Volume per atom and density across a set of crystals of space group Pmmm

For this exercise we calculated the volume per atom and density of 9 crystals of space group Pmmm with SevenNet-l3i5+D3(BJ), using SevenNet, and collected the results in the table. Mind that the mean atomic mass was not calculated in the same sense as the other columns: it is fixed by the chemical formula.

| crystal | mean atomic mass (u) | volume per atom (Å³) | density (g/cm³) |
|---|---|---|---|
| Mg3ZnF8 | 24.19 | 11.3 | 3.56 |
| RbHf2AlSO5 | 58.15 | 16.3 | 5.94 |
| BaZrHfPbO6 | 71.02 | 14.7 | 8.05 |
| Mg3CdF8 | 28.11 | 12.3 | 3.78 |
| Si3SnO8 | 27.58 | 9.0 | 5.07 |
| KZr2AlO6 | 34.45 | 14.7 | 3.90 |
| Mg3HgF8 | 35.46 | 12.7 | 4.62 |
| BaSrZrHfO6 | 59.07 | 14.6 | 6.73 |
| SrCaTiMnO6 | 32.65 | 11.4 | 4.77 |

Of the crystals in the table, RbHf2AlSO5 has the largest volume per atom, 16.3 Å³, and Si3SnO8 has the smallest, 9.0 Å³. In most cases, the crystal with the higher mean atomic mass also has the larger volume per atom. The tendency does not hold for BaZrHfPbO6 and RbHf2AlSO5. The mean atomic mass of BaZrHfPbO6 is higher, 71.02 u against 58.15 u, but its volume per atom, 14.7 Å³, is smaller than that of RbHf2AlSO5, 16.3 Å³. Although Mg3CdF8 and Si3SnO8 agree closely in mean atomic mass (28.11 u and 27.58 u), the volume per atom of Mg3CdF8 is 12.3 Å³ and that of Si3SnO8 is 9.0 Å³.